## Calculated Fermi velocity and density of states near the Fermi level for crystals that contain hydrogen

The table lists the Fermi velocity and density of states near the Fermi level of 11 crystals that contain hydrogen, calculated with WC in FLEUR MaX-R8.1. Before these calculations, the structures were relaxed with a different method, PBE. The mean atomic mass in the table is not a calculated result but follows directly from the formula.

```
crystal          mean Fermi velocity (×10⁵ m/s)  DOS within 0.2 eV of the Fermi level (states/eV per atom)  mean atomic mass (u)
GaCdGeH (P3m1)                            9.304                                                       0.25                  63.9
HfH2 (fluorite)                           2.804                                                       0.42                  60.2
MoH (P4_2/mmc)                            4.879                                                       0.56                  48.5
ZrH (P4_2/mmc)                            3.511                                                       0.55                  46.1
NbH2 (fluorite)                           5.434                                                       0.33                  31.6
ZrH2 (fluorite)                           2.578                                                       0.47                  31.1
CoH (rock salt)                           3.473                                                       0.64                  30.0
SiH2Se (P4/mmm)                           6.533                                                       0.34                  27.3
TiH (P4_2/mmc)                            2.406                                                       0.59                  24.4
TiH2 (fluorite)                           1.900                                                       0.58                  16.6
SiH2S (P4/mmm)                            4.245                                                       0.23                  15.5
```

The density of states near the Fermi level and the Fermi velocity tend to move in opposite directions: a higher density of states near the Fermi level usually goes with a lower Fermi velocity. MoH and HfH2 break the pattern. The density of states near the Fermi level is 0.56 states/eV per atom for MoH and 0.42 states/eV per atom for HfH2, yet the Fermi velocity of MoH, 4.879 ×10⁵ m/s, is higher than the 2.804 ×10⁵ m/s of HfH2. The density of states near the Fermi level ranges from 0.23 states/eV per atom for SiH2S to 0.64 states/eV per atom for CoH. Each step down the group in the series TiH2 0.58 states/eV per atom, ZrH2 0.47 states/eV per atom, HfH2 0.42 states/eV per atom leads to a lower density of states near the Fermi level.